Computed change in volume per atom and distance to the site's neighbours of selected point defects in crystals that contain aluminium

For 7 point defects in crystals that contain aluminium, the change in volume per atom and distance to the site's neighbours given below were obtained from SevenNet-l3i5 calculations performed in SevenNet 0.13.0.

| crystal | crystal structure | defect | change in volume (%) | mean distance to neighbours (Å) |
|---|---|---|---|---|
| Al2PN | R3m | Se-doped, −1.5% biaxial strain in the (0001) plane, cell of 28 atoms | 1.952 | 2.46 |
| Al2SbP | P-4m2 | Ge-doped, cell of 32 atoms | -1.313 | 2.50 |
| Nb3Al5 | Pmmm | Ga-doped, cell of 32 atoms | -0.060 | 2.89 |
| Ti2AlN | P6_3/mmc | F-doped, cell of 32 atoms | 0.826 | 2.17 |
| AlIn2Sb3 | I-4m2 | 10% Ge | -0.978 | 2.73 |
| Al3GaO6 | R3 | Cl-doped, cell of 40 atoms | 3.424 | 2.25 |
| NaAlSi | P4/nmm | 25% Mg | -3.742 | 3.27 |

The change in volume per atom of Cl-doped Al3GaO6, 3.424 %, is the largest change in volume per atom in the set. At the other end lies NaAlSi with 25% Mg, with -3.742 %. Crystals with a larger distance to the site's neighbours tend to have a smaller change in volume per atom. The tendency does not hold for Ga-doped Nb3Al5 relative to Ge-doped Al2SbP: with 2.89 Å against 2.50 Å, Ga-doped Nb3Al5 has the larger distance to the site's neighbours, but its change in volume per atom of -0.060 % is larger than that of Ge-doped Al2SbP, -1.313 %.